This page gives calculated band gaps for 12 crystals of three elements. The calculations were done in the unnamed plane-wave code at the r2SCAN+SOC level. The mean atomic mass in the table comes straight from the formula, not from the calculations.

```
crystal                    mean atomic mass (u)  band gap (eV)
SnClF (Pnma)                                 58           3.65
BaFI (P4/nmm)                                94           4.10
PbClF (P4/nmm)                               87           3.58
SrCo2As2 (I4/mmm)                            71           0.00
CsSnI3 (P4/mbm)                             126           0.07
SrRu2As2 (I4/mmm)                            88           0.00
CaPd2Ge2 (I4/mmm)                            80           0.00
LuAsO4 (I4_1/amd)                            52           4.71
Ca3SnH2 (Cmcm)                               40           0.40
CsCdF3 (cubic perovskite)                    60           4.14
BaZn2As2 (I4/mmm)                            84           0.00
YNiC2 (Amm2)                                 43           0.00
```

Sorting by band gap does not bring the mean atomic mass into any recognisable order. Crystals that contain fluorine (4 of them) have a mean band gap of 3.87 eV, compared with 0.65 eV for the others.